# Band gap, mean nearest-neighbour distance and density of crystals of space group R3

I ran PBEsol calculations in Quantum ESPRESSO for 12 crystals of space group R3, and the table gives the resulting band gap, mean nearest-neighbour distance and density. Unlike the other columns, the mean atomic mass came from the formula alone.

| crystal | mean atomic mass (u) | band gap (eV) | mean nearest-neighbour distance (Å) | density (g/cm³) |
|---|---|---|---|---|
| Ga3InC6N12 | 25.6 | 1.9 | 1.3815 | 3.5 |
| VAl3O6 | 22.8 | 0.0 | 1.8771 | 4.2 |
| Cu2GeSnO6 | 41.4 | 0.0 | 1.9548 | 6.7 |
| Li2ZnCdF6 | 30.6 | 3.8 | 1.9712 | 4.6 |
| LiTaNbAgO6 | 48.5 | 2.1 | 1.9786 | 7.0 |
| HfZn2SnO6 | 52.4 | 2.7 | 1.9975 | 7.6 |
| ScGa2BiO6 | 48.9 | 3.0 | 1.9989 | 7.2 |
| Ga3AsN2 | 52.0 | 0.0 | 2.0453 | 5.9 |
| Si7Sn | 39.4 | 0.0 | 2.3776 | 3.4 |
| Pd4Si3Ge | 72.8 | 0.0 | 2.5479 | 8.4 |
| Ru4GeSn3 | 104.1 | 0.0 | 2.5585 | 10.7 |
| Pt4Bi7Sb | 197.1 | 0.0 | 2.7423 | 13.1 |

- Of all the crystals in the table, Pt4Bi7Sb came out with the largest mean nearest-neighbour distance, 2.7423 Å, while Ga3InC6N12 came out with the smallest mean nearest-neighbour distance, 1.3815 Å.
- There was a general tendency for a larger mean nearest-neighbour distance to go with a higher mean atomic mass.
- Si7Sn and HfZn2SnO6 did not fit this. The mean nearest-neighbour distance of Si7Sn was larger (2.3776 Å against 1.9975 Å), but its mean atomic mass was lower, 39.4 u against 52.4 u.